**Young's modulus, Grüneisen parameter and Poisson's ratio of crystals that contain tin**

This page collects calculated values of Young's modulus, Grüneisen parameter and Poisson's ratio for 11 crystals that contain tin. All calculations were carried out in UPET 0.3.1 with PET-OMAD-S.

| crystal | Young's modulus (GPa) | Grüneisen parameter at 300 K | Poisson's ratio |
|---|---|---|---|
| SnSiO4 (I4_1/a) | 188.81 | 1.293 | 0.3416 |
| HfNi2Sn (Heusler) | 139.41 | 2.546 | 0.3506 |
| Si2Sn (P3m1) | 84.43 | 0.416 | 0.2828 |
| Si5Sn3 (P-4m2) | 81.48 | 0.394 | 0.2863 |
| Cd3SnSe4 (P4/mmm) | 71.95 | 1.962 | 0.3118 |
| LiAlSn (half-Heusler) | 69.99 | 1.145 | 0.2354 |
| Li2AuSn (F-43m) | 64.36 | 1.759 | 0.3301 |
| Sn3Te2S (P-3m1) | 59.90 | 2.522 | 0.2960 |
| SnPb2Se3 (P-3m1) | 57.34 | 2.208 | 0.2974 |
| Na2AuSn (F-43m) | 43.55 | 2.505 | 0.3345 |
| TiSnS4 (I-4) | 21.33 | 0.578 | 0.2280 |

The Poisson's ratios and Grüneisen parameters broadly follow each other: where the Poisson's ratio is higher, the Grüneisen parameter is mostly larger too. One departure concerns SnSiO4 and Sn3Te2S. The Poisson's ratio is 0.3416 for SnSiO4 and 0.2960 for Sn3Te2S, while the Grüneisen parameter is 1.293 and 2.522 respectively, so the Grüneisen parameter of SnSiO4 is smaller despite the higher Poisson's ratio. The Poisson's ratio is highest for HfNi2Sn and lowest for TiSnS4, with values of 0.3506 and 0.2280 respectively.